# Point defects in crystals that contain tantalum: distance to the site's neighbours, change in volume per atom and density of states near the Fermi level

For 9 point defects in crystals that contain tantalum, the distance to the site's neighbours, change in volume per atom and density of states near the Fermi level were calculated with r2SCAN using the unnamed plane-wave code, and the results are given below.

| crystal | crystal structure | defect | mean distance to neighbours (Å) | change in volume (%) | DOS within 0.4 eV of the Fermi level (states/eV per atom) |
|---|---|---|---|---|---|
| TiTaW2 | P2/m | 12.5% Bi | 3.05 | 3.244 | 0.850 |
| Ta3Au | Pm-3n | V-doped, cell of 32 atoms | 3.00 | -0.683 | 1.015 |
| Ta | bcc | 3.12% Y | 2.96 | 1.169 | 1.260 |
| TaBe2 | cubic Laves | Cu-doped, cell of 24 atoms | 2.71 | -2.808 | 0.500 |
| TaCo3 | Cu3Au type | 12.5% W | 2.52 | -0.465 | 0.783 |
| Ta2NbN3 | P-62c | Sb-doped, cell of 36 atoms | 2.34 | 2.346 | 0.142 |
| Ta3Nb2C5 | R-3m | Ti-doped, cell of 40 atoms | 2.22 | -0.448 | 0.317 |
| TaVC2 | R-3m | Ti-doped, cell of 28 atoms | 2.17 | -0.791 | 0.404 |
| TaMoN2 | P-6 | 11.1% Nb | 2.17 | 0.026 | 0.500 |

Across the table, the density of states near the Fermi level tends to be higher in crystals whose distance to the site's neighbours is larger. Compare Sb-doped Ta2NbN3 and TaMoN2 with 11.1% Nb: the distance to the site's neighbours is 2.34 Å for Sb-doped Ta2NbN3 and 2.17 Å for TaMoN2 with 11.1% Nb, while the density of states near the Fermi level is 0.142 states/eV per atom and 0.500 states/eV per atom. So the crystal with the larger distance to the site's neighbours here has the lower density of states near the Fermi level.